The following table contains the maximum zone-centre phonon frequency without LO shift, mean nearest-neighbour distance, formation energy and density of 18 crystals of space group R3m. None of the values are measured. They were obtained from calculations with MACE-MPA-0 in MACE.

```
crystal      max. phonon at Γ, no LO shift (cm⁻¹)  mean nearest-neighbour distance (Å)  formation energy (eV/atom)  density (g/cm³)
Si2GeSnO8                                 1145.37                                 1.65                      -2.204             2.48
Li4HgRh2Pb                                 356.85                                 2.71                      -0.269             8.17
HfVCN                                      558.95                                 2.16                      -1.048            10.06
ZnO                                        509.23                                 2.00                      -1.571             5.44
Zr2Si3Sn2C3                                719.68                                 2.13                       0.392             5.22
CaZr2PbO6                                  770.58                                 2.12                      -2.936             5.78
Zn3Cu2O5                                   501.95                                 1.99                      -1.151             5.51
CaTi2PbO6                                  810.68                                 1.99                      -2.849             5.84
Hg2AsCl                                    185.61                                 2.66                      -0.201             6.71
AlCoCu2                                    288.73                                 2.51                      -0.021             7.27
RbLiTa2O6                                  891.36                                 2.03                      -2.742             6.93
HgZnTe2                                    157.26                                 2.74                      -0.324             6.50
ScTiO3                                     574.82                                 1.95                      -3.005             3.71
BaHfO2                                     569.54                                 2.18                      -2.452             7.21
ZrSnPb2O6                                  717.96                                 2.14                      -2.073             8.08
CaHf2PbO6                                  791.29                                 2.11                      -3.089             8.07
TaNb3C3                                    621.91                                 2.20                      -0.548             9.39
B2AsN                                      913.62                                 1.71                       0.058             4.58
```

As a rule, though not without exceptions, the crystals whose maximum zone-centre phonon frequency without LO shift is higher are those whose mean nearest-neighbour distance is smaller. A case that does not fit is that of ZrSnPb2O6 and Zn3Cu2O5. The maximum zone-centre phonon frequency without LO shift is 717.96 cm⁻¹ for ZrSnPb2O6 and 501.95 cm⁻¹ for Zn3Cu2O5, and the mean nearest-neighbour distance is 2.14 Å and 1.99 Å, so the crystal with the higher maximum zone-centre phonon frequency without LO shift here has the larger mean nearest-neighbour distance.

No simple trend appears in the series CaTi2PbO6 1.99 Å, CaZr2PbO6 2.12 Å, CaHf2PbO6 2.11 Å. A single element moves down its group, yet the mean nearest-neighbour distance goes up at some steps and down at others. In this set, HgZnTe2 stands at the top in mean nearest-neighbour distance, with 2.74 Å, and Si2GeSnO8 at the bottom, with 1.65 Å.